The table lists the maximum shift of a host atom, defect formation energy and outward shift of the neighbours of 8 lithium vacancies, calculated with MACE-MPA-0 in MACE 0.3.16.

| crystal | crystal structure | defect | max. shift of a host atom (Å) | defect formation energy (eV) | mean outward shift of neighbours (Å) |
|---|---|---|---|---|---|
| LiInO | P4/mmm | Li vacancy, cell of 23 atoms | 0.17 | 2.600 | 0.17 |
| NaLiS2 | P3m1 | Li vacancy (site 2 of 4), cell of 47 atoms | 0.26 | 1.879 | 0.17 |
| Li3Sb | Cu3Au type | Li vacancy (site 2 of 2), cell of 31 atoms | 0.14 | 0.945 | -0.03 |
| Li | R-3m | Li vacancy (site 1 of 2), cell of 47 atoms | 0.07 | 0.593 | -0.03 |
| LiGa4Ru | P4/mmm | Li vacancy, cell of 23 atoms | 0.08 | 0.910 | -0.06 |
| SrLi4 | P6_3/mmc | Li vacancy (next to 12 Li), cell of 29 atoms | 0.31 | 0.330 | -0.08 |
| Li3Pb | Fm-3m | Li vacancy (next to 8 Li), cell of 31 atoms | 0.14 | 0.537 | -0.14 |
| Li6SbAs | R-3m | Li vacancy (next to 1 As, 4 Li and 3 Sb), cell of 31 atoms | 0.79 | 0.617 | -0.32 |

The Li vacancy in LiInO has the highest defect formation energy (2.600 eV) and the Li vacancy in SrLi4 the lowest (0.330 eV). There is a tendency for the defect formation energy to be higher in crystals whose outward shift of the neighbours is larger. One exception is the Li vacancy in SrLi4. Its outward shift of the neighbours is larger than that of the Li vacancy in Li6SbAs (-0.08 Å against -0.32 Å), but its defect formation energy, 0.330 eV, is lower than that of the Li vacancy in Li6SbAs, 0.617 eV. Only neutral defects are considered, with energies given for exchange of atoms with the pure elements.